# Crystals of space group C2 that contain sulfur compared by effective electron masses

Listed are 9 crystals of space group C2 that contain sulfur together with their effective electron masses. The values were calculated in the unnamed code with PBEsol. No calculation enters the mean atomic mass, which is determined by the formula of each crystal.

```
crystal       mean atomic mass (u)  electron mass (mₑ)
ZnAg2SiSe2S2                  66.4                0.14
NaLiIn4Ag2S8                  60.1                0.17
ZnCu2SiSe2S2                  55.3                0.14
Zn6TeS5                       56.7                0.15
Zn2Cd4Te3S3                   88.3                0.08
GeSn3S8                       57.1                0.32
Al2In2S5O                     46.0                0.15
KAgSb2S4                      64.8                0.32
ZnAu2SiSe2S2                  88.7                0.18
```

A similar mean atomic mass does not imply a similar effective electron mass: Zn6TeS5 and GeSn3S8, at 56.7 u and 57.1 u, have effective electron mass values of 0.15 mₑ and 0.32 mₑ. The values of the mean atomic mass and of the effective electron mass appear largely unrelated in the present selection.